All the values in the table below come from calculations, not measurements: PBEsol in CP2K was used to work out the density, lattice parameter a and band gap of 9 crystals of space group Pmm2 that contain arsenic.

```
crystal        density (g/cm³)  a (Å)  band gap (eV)
Al2In2SbAsP2             4.333   4.21           0.55
AlInAsP                  4.205   4.09           0.89
CoPdBiAs                10.218   3.84           0.00
Co2Pd2BiSbAs2            9.498   3.84           0.00
CoPdSbAs                 8.756   3.79           0.00
CoPdAsP                  7.796   3.47           0.00
Ru2AsTe                  9.267   3.09           0.00
Ru2AsSe                  8.955   3.02           0.00
Ru2AsS                   8.466   2.89           0.00
```

Of the crystals in the table, Al2In2SbAsP2 has the largest lattice parameter a, at 4.21 Å, and Ru2AsS has the smallest, at 2.89 Å. There is a tendency here: the larger the band gap, the larger the lattice parameter a. It does not hold for every pair.

Compared with Al2In2SbAsP2, AlInAsP has the larger band gap (0.89 eV against 0.55 eV), yet its lattice parameter a of 4.09 Å is smaller than the 4.21 Å of Al2In2SbAsP2. Look at Ru2AsS 2.89 Å, Ru2AsSe 3.02 Å, Ru2AsTe 3.09 Å. Here one element is replaced by the next one down its group each time, and the lattice parameter a goes up with every step.